Below you will find 6 films with (010) faces, each with its density of states near the Fermi level, net spin moment per atom, work function and mean nearest-neighbour distance as calculated in VASP 6.6.1 with PBE.

| crystal | crystal structure | film | DOS within 0.2 eV of the Fermi level (states/eV per atom) | net moment per atom (μB) | work function (eV) | mean nearest-neighbour distance (Å) |
|---|---|---|---|---|---|---|
| FeCo2Pt3(010) | C2/m | 3.8 Å | 1.170 | 1.448 | 5.061 | 2.51 |
| FeCo(010) | Cmmm | 16.2 Å | 0.912 | 2.211 | 4.859 | 2.43 |
| Co4Pd(010) | Immm | 7.1 Å | 1.240 | 1.501 | 4.599 | 2.42 |
| Fe2Sb3As(010) | – | 13 Å, As at the surface | 0.632 | 0.319 | 4.585 | 2.47 |
| MnNiP(010) | Pnma | 3.4 Å | 0.711 | 1.161 | 4.453 | 2.29 |
| Nb2CoW2Mo(010) | – | 9 Å, Co at the surface | 1.044 | 0.159 | 4.263 | 2.65 |

On the whole, the net spin moment per atom goes up with the work function: where the work function is larger, the net spin moment per atom is mostly larger too. An example that does not fit is FeCo2Pt3(010), whose work function of 5.061 eV is larger than the 4.859 eV of FeCo(010), while its net spin moment per atom, at 1.448 μB, is smaller than the 2.211 μB of FeCo(010). With a work function of 4.599 eV, Co4Pd(010) is very close to Fe2Sb3As(010) at 4.585 eV. Even so, the net spin moment per atom of Co4Pd(010) is 1.501 μB, clearly apart from the 0.319 μB of Fe2Sb3As(010). Of the crystals in the table, FeCo2Pt3(010) has the largest work function (5.061 eV) and Nb2CoW2Mo(010) the smallest work function (4.263 eV).